# Volume per atom and density for a set of crystals that contain lithium

Here we look at 12 crystals that contain lithium. Their volume per atom and density were calculated in UPET with PET-OMat-S, and the table below shows the results. Only the mean atomic mass stands apart here, as it is obtained from the formula and not from the calculations.

```
crystal       structure  volume per atom (Å³)  mean atomic mass (u)  density (g/cm³)
Li4Co3NiO8         R-3m                  8.29                  24.5              4.9
Li2IrWO6            R-3                 10.43                  48.6              7.7
LiSi2            I4/mcm                 14.32                  21.0              2.4
LiNiSeS            P3m1                 15.62                  44.2              4.7
Li6HS2Cl             C2                 17.13                  14.2              1.4
Li2AlGa2Ge           P1                 17.85                  42.2              3.9
Li2AlGaGe2          R3m                 18.25                  42.6              3.9
LiHf            WC type                 20.78                  92.7              7.4
KLiNb2Se4         P-3m1                 20.92                  68.5              5.4
LiMg14Ti           Amm2                 22.06                  24.7              1.9
LiDySe2            R-3m                 23.28                  81.8              5.8
Sr3CaLiGaAs4         Cm                 27.34                  67.9              4.1
```

As for the density, the two ends of the range are marked by Li2IrWO6 with 7.7 g/cm³ and by Li6HS2Cl with 1.4 g/cm³. On the whole, the mean atomic mass rises along with the density: where the density is higher, the mean atomic mass is usually higher too.

Contrary to this tendency, Li4Co3NiO8 has a higher density than Li2AlGaGe2 (4.9 g/cm³ against 3.9 g/cm³), while its mean atomic mass is lower (24.5 u against 42.6 u). For Li2AlGaGe2, the heavier atoms are outweighed by the room they take up, with a volume per atom of 18.25 Å³ against 8.29 Å³ for Li4Co3NiO8. Dividing mass by volume per atom then gives Li2AlGaGe2 the lower density. Another counterexample is found in Li2IrWO6 and KLiNb2Se4, since Li2IrWO6 has the higher density of the two (7.7 g/cm³, compared with 5.4 g/cm³ for KLiNb2Se4) and yet its mean atomic mass, 48.6 u, is lower than the 68.5 u of KLiNb2Se4. It may seem surprising that KLiNb2Se4 is less dense than Li2IrWO6 while having heavier atoms. The explanation is the volume per atom, which is 20.92 Å³ for KLiNb2Se4 and only 10.43 Å³ for Li2IrWO6. Density is mass over volume per atom, and the extra room more than makes up for the heavier atoms.

Whether all of these crystals can be made is not something these calculations reveal, and some exist only on paper.